Below are calculated values of distance to the site's neighbours, change in volume per atom and density of states near the Fermi level for 12 point defects in crystals that contain hafnium. All calculations used PBEsol in Quantum ESPRESSO 7.5.

| crystal | crystal structure | defect | mean distance to neighbours (Å) | change in volume (%) | DOS within 0.4 eV of the Fermi level (states/eV per atom) |
|---|---|---|---|---|---|
| Hf2Al4C5 | R-3m | 20% N | 2.297 | -1.53 | 0.129 |
| Hf3C2N | I4/mmm | Zr-doped, cell of 30 atoms | 2.304 | 0.25 | 0.200 |
| Hf3TiC4 | Pmmm | Mo-doped, cell of 32 atoms | 2.229 | -0.24 | 0.219 |
| HfTiCN | R3m | 25% Zr | 2.244 | 0.35 | 0.277 |
| ZrHfN2 | P-6m2 | 25% O, −1.2% biaxial strain in the (0001) plane | 2.302 | 0.97 | 0.309 |
| Hf2CO | R-3m | 25% S | 2.433 | 4.68 | 0.332 |
| HfTi5N6 | P2/m | 20% Pb | 2.444 | 12.87 | 0.341 |
| ZrHfTiN3 | P3m1 | 16.7% S | 2.631 | 7.95 | 0.353 |
| HfTiN2 | P4/mmm | 12.5% As | 2.421 | 9.77 | 0.399 |
| Hf2Pd | I4/mmm | 25% Zr | 3.117 | 0.74 | 0.656 |
| Zr3Hf2Al | R32 | Ta-doped, cell of 24 atoms | 3.079 | -0.98 | 0.900 |
| Hf | Cmcm | 12.5% Zr, +0.75% biaxial strain in the (10-10) plane | 3.140 | 0.17 | 0.915 |

Crystals with a larger distance to the site's neighbours mostly have a higher density of states near the Fermi level as well. The tendency does not hold for Hf2Al4C5 with 20% N and Mo-doped Hf3TiC4. Although Hf2Al4C5 with 20% N has the larger distance to the site's neighbours, 2.297 Å against 2.229 Å, its density of states near the Fermi level of 0.129 states/eV per atom is lower than the 0.219 states/eV per atom of Mo-doped Hf3TiC4. Averaged over the 5 crystals that contain carbon, the density of states near the Fermi level is 0.231 states/eV per atom. Over the remaining crystals it is 0.553 states/eV per atom.